# Data set of sheets that contain selenium: energy above the bulk, mean nearest-neighbour distance and density of states near the Fermi level

Here you will find 13 sheets that contain selenium, each with its energy above the bulk, mean nearest-neighbour distance and density of states near the Fermi level. None of these values are measured. They come from rev-vdW-DF2 calculations run in VASP.

```json
[
  {"crystal": "NbCrSe2S2", "form": "single layer", "energy above the bulk (J/m²)": 0.4, "mean nearest-neighbour distance (Å)": 2.428, "DOS within 0.2 eV of the Fermi level (states/eV per atom)": 0.45},
  {"crystal": "NbCrSe4", "form": "single layer", "energy above the bulk (J/m²)": 0.4, "mean nearest-neighbour distance (Å)": 2.516, "DOS within 0.2 eV of the Fermi level (states/eV per atom)": 0.44},
  {"crystal": "HfTaSe2S2", "form": "2 layers", "energy above the bulk (J/m²)": 0.4, "mean nearest-neighbour distance (Å)": 2.532, "DOS within 0.2 eV of the Fermi level (states/eV per atom)": 0.36},
  {"crystal": "NbWSe4", "form": "single layer", "energy above the bulk (J/m²)": 0.4, "mean nearest-neighbour distance (Å)": 2.557, "DOS within 0.2 eV of the Fermi level (states/eV per atom)": 0.60},
  {"crystal": "NbMoSe4", "form": "single layer", "energy above the bulk (J/m²)": 0.4, "mean nearest-neighbour distance (Å)": 2.560, "DOS within 0.2 eV of the Fermi level (states/eV per atom)": 0.69},
  {"crystal": "Ti2MoSn2Se10", "form": "single layer", "energy above the bulk (J/m²)": 0.4, "mean nearest-neighbour distance (Å)": 2.576, "DOS within 0.2 eV of the Fermi level (states/eV per atom)": 0.52},
  {"crystal": "GeSe2", "form": "2 layers", "energy above the bulk (J/m²)": 0.3, "mean nearest-neighbour distance (Å)": 2.585, "DOS within 0.2 eV of the Fermi level (states/eV per atom)": 0.28},
  {"crystal": "NbSe2", "form": "2 layers", "energy above the bulk (J/m²)": 0.4, "mean nearest-neighbour distance (Å)": 2.606, "DOS within 0.2 eV of the Fermi level (states/eV per atom)": 0.91},
  {"crystal": "TiSn2Se6", "form": "single layer", "energy above the bulk (J/m²)": 0.3, "mean nearest-neighbour distance (Å)": 2.641, "DOS within 0.2 eV of the Fermi level (states/eV per atom)": 0.25},
  {"crystal": "Hf3Te2Se3S", "form": "single layer", "energy above the bulk (J/m²)": 0.3, "mean nearest-neighbour distance (Å)": 2.669, "DOS within 0.2 eV of the Fermi level (states/eV per atom)": 0.19},
  {"crystal": "GaSbTeSe2", "form": "2 layers", "energy above the bulk (J/m²)": 0.3, "mean nearest-neighbour distance (Å)": 2.730, "DOS within 0.2 eV of the Fermi level (states/eV per atom)": 0.17},
  {"crystal": "SnPbSe3", "form": "single layer", "energy above the bulk (J/m²)": 0.4, "mean nearest-neighbour distance (Å)": 2.792, "DOS within 0.2 eV of the Fermi level (states/eV per atom)": 0.37},
  {"crystal": "SnPbTeSe2", "form": "single layer", "energy above the bulk (J/m²)": 0.4, "mean nearest-neighbour distance (Å)": 2.846, "DOS within 0.2 eV of the Fermi level (states/eV per atom)": 0.45}
]
```

The density of states near the Fermi level ranges from 0.17 states/eV per atom for GaSbTeSe2 to 0.91 states/eV per atom for NbSe2. Across the table, a higher density of states near the Fermi level tends to go with a higher energy above the bulk. The 5 crystals that contain niobium have a mean density of states near the Fermi level of 0.62 states/eV per atom. The others have a mean of 0.32 states/eV per atom.